The table lists 8 films with (001) faces that contain cobalt with their surface energy and mean nearest-neighbour distance. All values were calculated with MEAM in LAMMPS 22 Jul 2025.

| crystal | crystal structure | film | surface energy (J/m²) | mean nearest-neighbour distance (Å) |
|---|---|---|---|---|
| Fe2Co3(001) | I4/mmm | 14.2 Å | 2.7 | 2.4458 |
| CoPt(001) | C2/m | 17.7 Å | 2.5 | 2.5930 |
| Fe2Co(001) | Fmmm | 12.1 Å | 2.4 | 2.4369 |
| FeCo(001) | P2/c | 8.0 Å | 2.3 | 2.4018 |
| MnFe2Co2(001) | C2/m | 13.3 Å | 2.2 | 2.4080 |
| FeCo4(001) | Immm | 6.3 Å | 2.1 | 2.4277 |
| Co(001) | Fd-3m | 7.5 Å | 2.1 | 2.3391 |
| Al6Co(001) | C2/m | 19.0 Å | 1.0 | 2.6233 |

In this table, the mean nearest-neighbour distance and the surface energy show no clear relation. The surface energy ranges from 1.0 J/m² for Al6Co(001) to 2.7 J/m² for Fe2Co3(001).